Electron affinity, ionisation energy and band gap calculated for films with (110) faces that contain silicon

The table below lists the electron affinity, ionisation energy and band gap of 9 films with (110) faces that contain silicon. All values were calculated with PBE in SIESTA.

```
crystal         crystal structure                    film  electron affinity (eV)  ionisation energy (eV)  band gap (eV)
SiGe(110)             zinc blende        15.8 Å, H-capped                    3.41                    4.41          0.995
LiAgSi4N6(110)                  –  9 Å, Ag at the surface                    2.48                    4.53          2.052
Si(110)                   diamond        15.5 Å, H-capped                    3.76                    4.69          0.932
Si2C(110)                    Imma                   6.4 Å                    4.71                    4.92          0.213
BeSiN2(110)                 I-42d                   7.2 Å                    3.89                    6.08          2.193
Sc2Si2O7(110)                C2/m                  10.3 Å                    3.04                    7.07          4.031
In2Si2O7(110)                C2/m                  15.7 Å                    5.22                    7.16          1.938
HfSiO4(110)              I4_1/amd                   9.4 Å                    3.38                    7.78          4.399
SiO2(110)                     I-4                  18.8 Å                    4.22                    8.15          3.933
```

The band gap and the ionisation energy mostly move in the same direction. A crystal with a larger band gap usually also has a higher ionisation energy. Compare SiGe(110) and Si2C(110): the band gap is larger for SiGe(110) (0.995 eV as opposed to 0.213 eV), yet the ionisation energy of SiGe(110) is lower, at 4.41 eV against 4.92 eV. The 4 crystals that contain oxygen have a mean band gap of 3.575 eV. For the others, the mean is 1.277 eV.